## Results for crystals of space group P4/mmm that contain chlorine: effective hole mass and formation energy

Calculations with r2SCAN in GPAW gave the effective hole mass and formation energy of the 13 crystals of space group P4/mmm that contain chlorine shown below. The column of mean atomic mass derives from composition alone.

```
crystal       hole mass (mₑ)  formation energy (eV/atom)  mean atomic mass (u)
CsPbBrCl2              0.194                       -1.71                    98
K2SnPbCl6              0.137                       -1.58                    62
CsPbBr2Cl              0.184                       -1.65                   107
In2ICl                 0.234                       -0.71                    98
SrCaPCl                0.247                       -1.84                    49
CsSnBr2Cl              0.068                       -1.52                    89
CsPbICl2               0.184                       -1.60                   108
CsSnIBrCl              0.046                       -1.41                    99
Tl2ICl                 0.340                       -0.96                   143
CsSnI2Cl               0.050                       -1.34                   108
NaAgCl2                0.717                       -1.36                    50
CsPbI2Cl               0.165                       -1.46                   126
Cs2Sn2IBr4Cl           0.070                       -1.45                    99
```

The effective hole mass ranges from 0.046 mₑ for CsSnIBrCl to 0.717 mₑ for NaAgCl2. Within this set, the effective hole mass does not follow the mean atomic mass in any recognizable way. Averaged over the 8 crystals that contain caesium, the effective hole mass is 0.120 mₑ. The remaining crystals average 0.335 mₑ.